This table gives the volume per atom and density of 20 crystals that contain cadmium, as obtained from PBEsol calculations carried out in Quantum ESPRESSO. The column with the mean atomic mass contains no calculated values. These follow from the formula of each crystal.

| crystal | volume per atom (Å³) | density (g/cm³) | mean atomic mass (u) |
|---|---|---|---|
| HgCdTe2 (P4/mmm) | 27.086 | 8.7 | 142 |
| MgCdHg2Te4 (Pc) | 34.335 | 6.3 | 131 |
| CdHgAsBr (R3m) | 30.834 | 6.3 | 117 |
| CsCdI2Br (Pmmm) | 37.660 | 5.1 | 116 |
| CdPd (CsCl type) | 16.526 | 11.0 | 109 |
| Ba3Zn2Cd (P-3m1) | 33.174 | 5.5 | 109 |
| Cd2TeSe (R3m) | 31.215 | 5.7 | 108 |
| MgCd2Te3 (P6_3mc) | 34.051 | 5.1 | 105 |
| CdCu2GeTe4 (I-4) | 28.170 | 6.1 | 103 |
| CdHg2S3 (I-4m2) | 25.253 | 6.7 | 102 |
| CdHg2S3 (P3m1) | 25.255 | 6.7 | 102 |
| CdHgS2 (P-4m2) | 25.131 | 6.2 | 94 |
| ScCd (CsCl type) | 21.183 | 6.2 | 79 |
| CdCu2GeSe4 (I-4) | 22.686 | 5.7 | 79 |
| In2CdSnO6 (P-6m2) | 13.674 | 6.8 | 56 |
| Cd4SiSnO8 (I-4) | 14.482 | 5.9 | 52 |
| ZrCdO3 (R32) | 13.195 | 6.3 | 50 |
| Zn2CdO3 (R3) | 13.112 | 6.1 | 49 |
| CdPdF6 (R-3) | 13.620 | 5.1 | 42 |
| Be3CdSeS3 (P3m1) | 17.194 | 3.8 | 39 |

The largest volume per atom in the table belongs to CsCdI2Br, with 37.660 Å³, and the smallest volume per atom to Zn2CdO3, with 13.112 Å³. In most cases, a higher mean atomic mass goes together with a larger volume per atom. HgCdTe2 is an exception to this trend: its mean atomic mass is higher than that of MgCd2Te3 (142 u against 105 u), yet its volume per atom is smaller (27.086 Å³ against 34.051 Å³). The comparison of CdPd with CdHg2S3 (I-4m2) gives a further counterexample. The mean atomic mass is higher for CdPd (109 u) than for CdHg2S3 (I-4m2) (102 u), while the volume per atom is smaller for CdPd (16.526 Å³) than for CdHg2S3 (I-4m2) (25.253 Å³). For the 4 crystals that contain oxygen, the mean volume per atom comes to 13.616 Å³. The other crystals give a mean of 26.461 Å³. Calculations of this kind do not show whether all of these crystals can be made, and some of them exist only on paper.